### Calculated electron affinity, ionisation energy and minimum direct gap for films that contain phosphorus

Listed below are 14 films that contain phosphorus. Their electron affinity, ionisation energy and minimum direct gap were calculated in GPAW with r2SCAN. Structures were relaxed beforehand with PBE.

```json
[
  {"crystal": "In2B2SbP3(11-20)", "crystal structure": "–", "film": "7 Å, Sb at the surface", "electron affinity (eV)": 4.3, "ionisation energy (eV)": 4.814, "minimum direct gap (eV)": 0.8},
  {"crystal": "B5P3N2(010)", "crystal structure": "Imm2", "film": "14.8 Å", "electron affinity (eV)": 5.2, "ionisation energy (eV)": 5.376, "minimum direct gap (eV)": 1.1},
  {"crystal": "Ga3As2P(010)", "crystal structure": "Imm2", "film": "6.0 Å", "electron affinity (eV)": 4.8, "ionisation energy (eV)": 5.469, "minimum direct gap (eV)": 1.1},
  {"crystal": "Li4CdP2(11-20)", "crystal structure": "R-3m", "film": "10.9 Å", "electron affinity (eV)": 3.3, "ionisation energy (eV)": 4.407, "minimum direct gap (eV)": 1.2},
  {"crystal": "InBP2(11-20)", "crystal structure": "–", "film": "7 Å, P at the surface", "electron affinity (eV)": 4.2, "ionisation energy (eV)": 5.011, "minimum direct gap (eV)": 1.2},
  {"crystal": "InP(110)", "crystal structure": "zinc blende", "film": "10.5 Å", "electron affinity (eV)": 4.0, "ionisation energy (eV)": 5.416, "minimum direct gap (eV)": 1.4},
  {"crystal": "AlGa2As2P(11-20)", "crystal structure": "P3m1", "film": "8.0 Å", "electron affinity (eV)": 4.0, "ionisation energy (eV)": 5.510, "minimum direct gap (eV)": 1.8},
  {"crystal": "GaAlP2(010)", "crystal structure": "Pmc2_1", "film": "20.2 Å", "electron affinity (eV)": 4.1, "ionisation energy (eV)": 5.732, "minimum direct gap (eV)": 2.0},
  {"crystal": "Al2GaAsP2(010)", "crystal structure": "Imm2", "film": "17.8 Å", "electron affinity (eV)": 4.2, "ionisation energy (eV)": 5.556, "minimum direct gap (eV)": 2.0},
  {"crystal": "GaInP2(11-20)", "crystal structure": "P3m1", "film": "8.1 Å", "electron affinity (eV)": 3.7, "ionisation energy (eV)": 5.673, "minimum direct gap (eV)": 2.0},
  {"crystal": "GaIn2As2P(11-20)", "crystal structure": "P3m1", "film": "4.2 Å", "electron affinity (eV)": 3.6, "ionisation energy (eV)": 5.525, "minimum direct gap (eV)": 2.1},
  {"crystal": "Ga5AsP4(100)", "crystal structure": "Imm2", "film": "3.9 Å", "electron affinity (eV)": 3.6, "ionisation energy (eV)": 5.809, "minimum direct gap (eV)": 2.2},
  {"crystal": "GaP(110)", "crystal structure": "zinc blende", "film": "3.9 Å", "electron affinity (eV)": 3.7, "ionisation energy (eV)": 5.889, "minimum direct gap (eV)": 2.4},
  {"crystal": "ScPO4(110)", "crystal structure": "I4_1/amd", "film": "4.7 Å", "electron affinity (eV)": 3.7, "ionisation energy (eV)": 8.201, "minimum direct gap (eV)": 4.6}
]
```

Of all entries, ScPO4(110) has the largest minimum direct gap and In2B2SbP3(11-20) the smallest minimum direct gap, with 4.6 eV and 0.8 eV. Crystals with a higher ionisation energy mostly have a larger minimum direct gap. For B5P3N2(010) the ionisation energy is higher than for Li4CdP2(11-20) (5.376 eV, 4.407 eV), but the minimum direct gap is smaller (1.1 eV, 1.2 eV).